**Calculated defect formation energy, outward shift of the neighbours and maximum atomic spin moment, point defects in crystals that contain sulfur**

For 6 point defects in crystals that contain sulfur, the defect formation energy, outward shift of the neighbours and maximum atomic spin moment were calculated with r2SCAN in VASP and collected in the table below.

\begin{tabular}{lrrrrr}
\hline
crystal & crystal structure & defect & defect formation energy (eV) & mean outward shift of neighbours (Å) & max. spin moment of an atom (μB) \\
\hline
Sc2SO2 & P6\_3/mmc & Sc vacancy, cell of 29 atoms & 11.8 & 0.207 & 0.13 \\
BaS & rock salt & Ba vacancy, cell of 31 atoms & 3.1 & 0.165 & 0.17 \\
ZrSnS4 & Imma & S vacancy (next to 1 Sn and 2 Zr), cell of 23 atoms & 2.3 & 0.091 & 0.00 \\
AlGaS3 & Cm & Al vacancy (4-fold site), cell of 29 atoms & 5.3 & -0.043 & 0.38 \\
ReTeS & F-43m & Re-on-S antisite, cell of 24 atoms & 5.1 & -0.057 & 2.51 \\
CrCuS2 & R3m & S vacancy (6-fold site), cell of 27 atoms & 2.8 & -0.250 & 3.12 \\
\hline
\end{tabular}

The largest maximum atomic spin moment in the table belonged to the S vacancy in CrCuS2 (3.12 μB), the smallest to the S vacancy in ZrSnS4 (0.00 μB). Where the maximum atomic spin moment was larger, the outward shift of the neighbours was mostly smaller. An example that did not follow was the Sc vacancy in Sc2SO2 against the S vacancy in ZrSnS4. The maximum atomic spin moment was 0.13 μB for the Sc vacancy in Sc2SO2 and 0.00 μB for the S vacancy in ZrSnS4, yet the outward shift of the neighbours of the Sc vacancy in Sc2SO2 (0.207 Å) was larger than that of the S vacancy in ZrSnS4 (0.091 Å).

Only neutral defects were considered, and each energy assumes that atoms were exchanged with the pure elements.